## Gap between filled and empty levels and maximum atomic spin moment across point defects in crystals that contain beryllium

Values for gap between filled and empty levels and maximum atomic spin moment of 7 point defects in crystals that contain beryllium come from r2SCAN calculations run in GPAW.

```
crystal     crystal structure                                      defect  gap between filled and empty levels (eV)  max. spin moment of an atom (μB)
BeS               zinc blende                Be vacancy, cell of 53 atoms                                       0.0                             0.220
ZnBeSe2                   R3m            H interstitial, cell of 29 atoms                                       1.1                             0.179
BeSiAs2                 I-42d                As vacancy, cell of 31 atoms                                       0.1                             0.134
BeSe              zinc blende                  Bi-doped, cell of 54 atoms                                       0.0                             0.209
Be2GaCuSe4              I-42m                  Co-doped, cell of 32 atoms                                       0.6                             1.777
BeTe              zinc blende  close pair of Sb dopants, cell of 32 atoms                                       0.4                             0.000
NaBeAs               P6_3/mmc                   B-doped, cell of 24 atoms                                       0.1                             0.109
```

Here the maximum atomic spin moment and the gap between filled and empty levels look unrelated. The 3 crystals that contain selenium have a mean gap between filled and empty levels of 0.6 eV, the others 0.2 eV.